Maximum shift of a host atom and defect formation energy of point defects in crystals that contain tungsten

What follows are calculated maximum shift of a host atom and defect formation energy for 11 point defects in crystals that contain tungsten. I did the calculations in SevenNet 0.13.0 at the SevenNet-0 level.

| crystal | crystal structure | defect | max. shift of a host atom (Å) | defect formation energy (eV) |
|---|---|---|---|---|
| WMoB4 | R3m | B vacancy (site 3 of 4), cell of 23 atoms | 0.03 | 0.435 |
| WS2 | – | W vacancy, sheet, cell of 35 atoms | 0.09 | 3.822 |
| WSiGe | Pm | W vacancy (site 4 of 4), cell of 23 atoms | 0.12 | 1.256 |
| HfWN | P31m | N vacancy (site 1 of 2), cell of 26 atoms | 0.13 | 2.219 |
| HfTa3WC5 | R3m | C vacancy (site 1 of 5), cell of 29 atoms | 0.15 | 1.071 |
| NbWC2 | P-6m2 | W-on-Nb antisite, cell of 32 atoms | 0.16 | 0.470 |
| TaWMo4P6 | Pmm2 | H interstitial, cell of 25 atoms | 0.17 | 0.980 |
| Ta2WMoC4 | Amm2 | Ta vacancy (site 1 of 2), cell of 23 atoms | 0.17 | 3.918 |
| Nb2W2AsP3 | Fmm2 | W vacancy, cell of 23 atoms | 0.18 | 0.506 |
| Ta2WMoN4 | P-6m2 | Ta-on-W antisite, cell of 32 atoms | 0.19 | −1.472 |
| W | bcc | W interstitial, cell of 33 atoms | 0.55 | 6.483 |

There is no pattern I can make out linking defect formation energy to maximum shift of a host atom for these crystals. The W interstitial in W comes out on top in maximum shift of a host atom at 0.55 Å, while the B vacancy in WMoB4 sits at the bottom with 0.03 Å.

The defects are neutral, and their energies are for atoms exchanged with the pure elements.